**Calculated density and mean nearest-neighbour distance for crystals that contain aluminium**

We calculated the density and mean nearest-neighbour distance of 13 crystals that contain aluminium with PBEsol, using VASP, and list them in the table. Only the mean atomic mass is not a calculated result. It is obtained from the formula.

| crystal | structure | density (g/cm³) | mean nearest-neighbour distance (Å) | mean atomic mass (u) |
|---|---|---|---|---|
| Al2GaInP4 | R3m | 3.49 | 2.380 | 45.3 |
| Al3Cu | P6_3/mmc | 4.06 | 2.728 | 36.1 |
| ZnAlGaSiAs4 | I-4 | 4.60 | 2.401 | 61.2 |
| YSc4AlN6 | Cm | 4.64 | 2.164 | 31.6 |
| VAl | Cmmm | 4.67 | 2.630 | 39.0 |
| AlIn5As6 | Pmm2 | 5.33 | 2.577 | 87.6 |
| MgAlGa3CdO8 | R3m | 5.52 | 1.971 | 35.8 |
| AlIn5As4N2 | Pmm2 | 5.83 | 2.290 | 77.4 |
| Al4Ni3Cu | R-3m | 6.02 | 2.471 | 43.4 |
| Al4Ni3Ag | Cmmm | 6.40 | 2.519 | 49.0 |
| AlIn6BN8 | P-42m | 6.58 | 1.918 | 52.4 |
| Al2Fe3Mo3 | R-3m | 8.12 | 2.484 | 63.7 |
| AlGa3Au2 | Pn-3m | 9.48 | 2.617 | 105.0 |

In this table, the mean nearest-neighbour distance and the mean atomic mass show no clear relation to each other. For VAl and AlGa3Au2, the mean nearest-neighbour distances nearly agree at 2.630 Å and 2.617 Å, while the mean atomic masses, 39.0 u and 105.0 u, are clearly apart.

Whether each of these crystals can be made is not something these calculations can decide, and some of them have so far existed only on paper.